For 8 crystals of two elements, the volumes per atom were calculated in VASP 6.6.1 with LDA. The results are tabulated here. Mean atomic mass: from the formula, not computed.

```
crystal   structure  mean atomic mass (u)  volume per atom (Å³)
BN              P-1                    12                  8.66
MnNi3    Cu3Au type                    58                 10.29
CO2            Cmce                    15                 11.94
AuRe3    Cu3Au type                   189                 14.64
YS        rock salt                    60                 19.88
La2O3        P6/mmm                    65                 21.85
ZrSe2     CdI2 type                    83                 23.42
YTl       rock salt                   147                 28.52
```

Where the volume per atom is larger, the mean atomic mass is usually higher too. La2O3 runs against this: its volume per atom is larger than that of AuRe3 (21.85 Å³ against 14.64 Å³), yet its mean atomic mass is lower (65 u against 189 u). For YTl the volume per atom is 28.52 Å³, the largest volume per atom listed. For BN it is 8.66 Å³, the smallest volume per atom listed.